The following table gives calculated values of minimum direct gap and mean nearest-neighbour distance for 8 crystals that contain gold. All values were obtained with PBEsol in GPAW 26.7.0.

```
crystal    structure  minimum direct gap (eV)  mean nearest-neighbour distance (Å)
K2AuCl3        P-3m1                     1.35                                 2.92
Rb4Au6S5        P31m                     2.18                                 2.59
LiAuS2          Pnnm                     1.32                                 2.45
Li2AuCl3        Cmcm                     1.88                                 2.44
InAuS3            Cc                     1.49                                 2.40
AuBiO2          P3m1                     0.87                                 2.22
Rb2GaAuF6      Fm-3m                     0.53                                 2.21
CuAuO           Cmme                     0.21                                 1.91
```

At the extremes of the table are K2AuCl3, whose mean nearest-neighbour distance of 2.92 Å is the largest mean nearest-neighbour distance listed, and CuAuO, whose mean nearest-neighbour distance of 1.91 Å is the smallest mean nearest-neighbour distance. In general, the minimum direct gap increases with the mean nearest-neighbour distance, although the correspondence is not strict. K2AuCl3 departs from this tendency. Its mean nearest-neighbour distance is larger than that of Li2AuCl3 (2.92 Å against 2.44 Å), yet its minimum direct gap is smaller (1.35 eV against 1.88 eV).